## Summary of calculated density and mean nearest-neighbour distance in crystals that contain silver

We calculated the density and mean nearest-neighbour distance of 10 crystals that contain silver with r2SCAN, using GPAW, and collect the results here.

```
crystal      structure  density (g/cm³)  mean nearest-neighbour distance (Å)
Na2ScAgF6        Fm-3m            3.196                                2.243
Na5Ag3Se4        P-43m            4.411                                2.830
AgCl       zinc blende            4.432                                2.593
AgInTe2          I-42d            5.857                                2.797
LiCdAg2        Heusler            7.977                                2.830
CuAgSn            I4mm            9.028                                2.756
In4Ni3Ag         Im-3m            9.503                                2.763
YTaCu8Ag2          R3m            9.759                                2.564
CuAg              Pmma            9.789                                2.665
AgAu         CsCl type           14.272                                2.845
```

The density spans from 3.196 g/cm³ for Na2ScAgF6 to 14.272 g/cm³ for AgAu. The mean nearest-neighbour distance and the density do not show any clear connection across these crystals. The mean nearest-neighbour distance of LiCdAg2 (2.830 Å) is close to that of AgAu (2.845 Å), yet their density differs clearly, at 7.977 g/cm³ and 14.272 g/cm³.